We calculated the mean nearest-neighbour distance and effective electron mass of 13 crystals that contain calcium. The method was PBE+D3(BJ), and the program was SIESTA. Unlike the other columns, the mean atomic mass is not computed. It is fixed by the composition.

| crystal | mean nearest-neighbour distance (Å) | electron mass (mₑ) | mean atomic mass (u) |
|---|---|---|---|
| CaMg2Bi2 (P-3m1) | 2.99 | 0.046 | 101 |
| CaBrCl (P2/m) | 2.79 | 0.800 | 52 |
| CaCl2 (R-3m) | 2.75 | 0.853 | 37 |
| CaPbF4 (R-3m) | 2.41 | 0.589 | 54 |
| CaZn6CdS8 (P-42m) | 2.39 | 0.185 | 50 |
| Ca2MgF6 (Immm) | 2.24 | 0.539 | 24 |
| CaSnBi2O6 (R-3) | 2.19 | 0.541 | 67 |
| CaSnO3 (R-3) | 2.13 | 0.379 | 41 |
| CaZn3O4 (P-43m) | 2.03 | 0.253 | 38 |
| Ca2BeF6 (Immm) | 1.99 | 0.588 | 23 |
| CaMg3H8 (Immm) | 1.95 | 0.669 | 10 |
| CaAlF5 (C2/c) | 1.88 | 0.569 | 23 |
| CaCdSi2O6 (C2/c) | 1.76 | 0.412 | 30 |

The mean nearest-neighbour distance of CaMg2Bi2 is the largest in this set, at 2.99 Å. At the other end, CaCdSi2O6 has a mean nearest-neighbour distance of 1.76 Å. Crystals with a larger mean nearest-neighbour distance tend to have a higher mean atomic mass. The trend is not strict. CaCl2 and CaSnBi2O6 run against this trend. CaCl2 has the larger mean nearest-neighbour distance (2.75 Å against 2.19 Å). Yet its mean atomic mass is lower, at 37 u against 67 u. Ca2MgF6 and CaZn3O4 form another exception. The mean nearest-neighbour distance of Ca2MgF6 (2.24 Å) is larger than that of CaZn3O4 (2.03 Å). The mean atomic mass of Ca2MgF6 (24 u) is, however, lower than that of CaZn3O4 (38 u).